Calculated Young's modulus, volume per atom, transverse speed of sound and heat capacity at 300 K of crystals of space group I4mm

Take 13 crystals of space group I4mm. Their Young's modulus, volume per atom, transverse speed of sound and heat capacity at 300 K, as listed below, were obtained from PET-OMAD-S calculations in UPET 0.3.1.

| crystal | Young's modulus (GPa) | volume per atom (Å³) | transverse speed of sound (km/s) | isobaric heat capacity at 300 K (J/(K·mol of atoms)) |
|---|---|---|---|---|
| TiTaNbC3 | 406.4 | 10.6 | 4.174 | 18.2 |
| Hf2NbC2N | 404.6 | 11.5 | 3.749 | 19.2 |
| HfTaNbC3 | 400.6 | 11.3 | 3.665 | 18.8 |
| ZrHf2C2N | 398.2 | 12.1 | 3.836 | 19.3 |
| WSiGe | 365.6 | 14.1 | 3.706 | 22.8 |
| MoSiGe | 339.2 | 14.0 | 4.275 | 22.6 |
| TiAlCu | 151.4 | 14.1 | 3.287 | 23.2 |
| LaIrSi3 | 141.3 | 17.7 | 2.630 | 23.1 |
| Sr4H4BrCl3 | 60.7 | 19.3 | 2.502 | 19.1 |
| Sr4H4Br3Cl | 54.0 | 20.3 | 2.240 | 19.5 |
| K4Li4SeS3 | 43.0 | 21.7 | 2.745 | 23.5 |
| K4Li4Se3S | 39.2 | 23.1 | 2.411 | 23.8 |
| KNa3Mg4Sb4 | 34.8 | 28.1 | 2.001 | 24.8 |

MoSiGe has the highest transverse speed of sound here, 4.275 km/s. KNa3Mg4Sb4 has the lowest, 2.001 km/s. Put the transverse speed of sound next to the volume per atom. Where the transverse speed of sound is higher, the volume per atom is mostly smaller. MoSiGe and HfTaNbC3 break the pattern. The transverse speed of sound of MoSiGe is higher: 4.275 km/s against 3.665 km/s. But its volume per atom is larger: 14.0 Å³ against 11.3 Å³.

Whether all of these crystals can be made is a separate question. Calculations like these do not answer it. Some of the crystals exist only on paper.